**Energy above the bulk and band gap of sheets that contain antimony**

This table holds calculated energy above the bulk and band gap for 9 sheets that contain antimony. The method was r2SCAN+D3(BJ), run in VASP 6.6.1.

| crystal | form | energy above the bulk (J/m²) | band gap (eV) |
|---|---|---|---|
| SbAsI3Cl3 | 2 layers | 0.149 | 2.8 |
| Sb6Te4Se4S | 2 layers | 0.331 | 0.5 |
| Sc2BiSbTe6 | single layer | 0.394 | 1.3 |
| Sb6Te7Se2 | single layer | 0.321 | 0.9 |
| Bi2Sb4Te3Se6 | single layer | 0.316 | 1.0 |
| InSb2S4Cl | single layer | 0.445 | 1.9 |
| BiSbI6 | 2 layers | 0.175 | 2.4 |
| Ge3Sb2O9 | single layer | 0.675 | 4.7 |
| Sb4Te3Se3 | 3 layers | 0.307 | 0.3 |

These crystals show no clear relation between band gap and energy above the bulk. Ge3Sb2O9 has the highest energy above the bulk in the table, at 0.675 J/m². SbAsI3Cl3 has the lowest energy above the bulk, at 0.149 J/m².